Calculated mean nearest-neighbour distance and energy above the bulk for single layers

The table below lists mean nearest-neighbour distance and energy above the bulk for 6 single layers, calculated with rVV10 in VASP 6.6.1.

| crystal | mean nearest-neighbour distance (Å) | energy above the bulk (J/m²) |
|---|---|---|
| C | 1.43 | 0.418 |
| TiS3 | 2.27 | 0.419 |
| CdNiCl4 | 2.48 | 0.273 |
| MoSeS | 2.48 | 0.465 |
| MoTeSe | 2.65 | 0.482 |
| GeSnSe2 | 2.66 | 0.531 |

Mean nearest-neighbour distance generally follows energy above the bulk: crystals whose energy above the bulk is higher mostly have a larger mean nearest-neighbour distance. TiS3 and CdNiCl4 do not fit this pattern. Energy above the bulk is higher for TiS3 (0.419 J/m² against 0.273 J/m²), while its mean nearest-neighbour distance is smaller (2.27 Å against 2.48 Å).

Of the crystals, 3 contain selenium. Their energy above the bulk averages 0.493 J/m², against 0.370 J/m² for the remainder. Of all entries, GeSnSe2 shows the highest energy above the bulk and CdNiCl4 the lowest: 0.531 J/m² against 0.273 J/m².